Minimum optical phonon frequency, formation energy and density for crystals that contain vanadium

We calculated the minimum optical phonon frequency, formation energy and density of 7 crystals that contain vanadium with vdW-DF-cx, using SIESTA, and the results are listed below.

| crystal | structure | min. optical phonon at Γ (cm⁻¹) | formation energy (eV/atom) | density (g/cm³) |
|---|---|---|---|---|
| VGa | P4/mmm | 178.67 | -0.19 | 7.27 |
| Ta2VMn | P2/m | 118.60 | 0.03 | 13.05 |
| ZrVSi2 | Immm | 97.31 | -0.40 | 5.29 |
| NbVSi2 | Immm | -49.20 | -0.34 | 5.80 |
| V3Cu2TeS6 | P-62m | -44.50 | -0.87 | 5.05 |
| BiVO4 | Cmmm | -420.04 | -1.80 | 6.87 |
| Ta2VC3 | P-6 | 115.31 | -0.12 | 11.22 |

Among these crystals, VGa has the highest minimum optical phonon frequency (178.67 cm⁻¹) and BiVO4 the lowest (-420.04 cm⁻¹). On the whole, a higher formation energy goes with a higher minimum optical phonon frequency in this table. Expect some exceptions. Not every pair follows this. For Ta2VMn the formation energy is 0.03 eV/atom and the minimum optical phonon frequency is 118.60 cm⁻¹. For VGa they are -0.19 eV/atom and 178.67 cm⁻¹. So the higher formation energy here comes with the lower minimum optical phonon frequency. Phonon frequencies below zero in this table are imaginary frequencies written with a minus sign. Any such frequency means the structure cannot be stable in this form.